# Longitudinal speed of sound, elastic constant C33, bulk modulus and transverse speed of sound of crystals of space group P-6m2

The table below lists the longitudinal speed of sound, elastic constant C33, bulk modulus and transverse speed of sound of 16 crystals of space group P-6m2, calculated with PET-OMAD-S in UPET 0.3.1.

| crystal | longitudinal speed of sound (km/s) | C33 (GPa) | bulk modulus (GPa) | transverse speed of sound (km/s) |
|---|---|---|---|---|
| Ag6RhIr | 4.176 | 255.6 | 147.81 | 2.02 |
| Mg2Cd3Ag3 | 3.877 | 140.7 | 73.07 | 2.11 |
| Al3Ag | 5.099 | 137.1 | 92.33 | 2.27 |
| Sc3Hf | 4.127 | 97.2 | 57.09 | 2.29 |
| Zr4AlCd | 4.687 | 172.7 | 96.72 | 2.40 |
| Zr4AlIn | 4.887 | 190.6 | 99.62 | 2.61 |
| BaAlGe | 4.351 | 66.8 | 44.71 | 2.68 |
| Al3Ni | 6.191 | 211.3 | 108.32 | 2.98 |
| Ti6ZnSn | 5.859 | 204.9 | 116.54 | 3.31 |
| Ta3MoN4 | 6.485 | 683.1 | 325.50 | 3.72 |
| Nb2SiC | 6.912 | 395.9 | 196.13 | 3.81 |
| Zr2HfNbN4 | 6.835 | 452.6 | 249.23 | 3.89 |
| Zr3MoN4 | 7.302 | 412.0 | 254.81 | 3.98 |
| TiAlMoC | 7.237 | 288.7 | 157.76 | 4.33 |
| TaVN2 | 7.292 | 749.6 | 311.17 | 4.38 |
| TiMo3N4 | 8.383 | 669.5 | 316.99 | 4.93 |

There is a broad tendency for the longitudinal speed of sound to follow the transverse speed of sound, so that a higher transverse speed of sound mostly comes with a higher longitudinal speed of sound. Compare BaAlGe with Al3Ag. The former has the higher transverse speed of sound, 2.68 km/s against 2.27 km/s, but its longitudinal speed of sound is lower, 4.351 km/s against 5.099 km/s. A mean transverse speed of sound of 4.18 km/s is found for the 5 crystals that contain nitrogen, compared with 2.80 km/s for all other entries. The highest transverse speed of sound in the set belongs to TiMo3N4 (4.93 km/s), and the lowest belongs to Ag6RhIr (2.02 km/s).